## Table of surface energy and band gap for films that contain mercury

This data set lists the surface energy and band gap of 8 films that contain mercury, all calculated with PBEsol in GPAW.

<table>
<tr><th>crystal</th><th>crystal structure</th><th>film</th><th>surface energy (J/m²)</th><th>band gap (eV)</th></tr>
<tr><td>Cd3HgTe4(010)</td><td>Cm</td><td>11.5 Å</td><td>0.215</td><td>1.207</td></tr>
<tr><td>HgS(110)</td><td>zinc blende</td><td>12.5 Å</td><td>0.249</td><td>0.444</td></tr>
<tr><td>MgHgSe2(11-20)</td><td>R3m</td><td>4.3 Å</td><td>0.295</td><td>1.966</td></tr>
<tr><td>MgHg2Te2S(100)</td><td>Imm2</td><td>6.7 Å</td><td>0.314</td><td>0.690</td></tr>
<tr><td>Zn2HgSeS2(100)</td><td>Imm2</td><td>7.9 Å</td><td>0.352</td><td>1.541</td></tr>
<tr><td>MgZn2HgS4(11-20)</td><td>P3m1</td><td>3.9 Å</td><td>0.354</td><td>2.449</td></tr>
<tr><td>ZnCd2Hg2S5(010)</td><td>Cm</td><td>6.1 Å</td><td>0.394</td><td>1.439</td></tr>
<tr><td>Ga2HgSe2(010)</td><td>C2/m</td><td>9.3 Å</td><td>0.516</td><td>0.818</td></tr>
</table>

The surface energies do not follow the band gaps in any clear way across this set.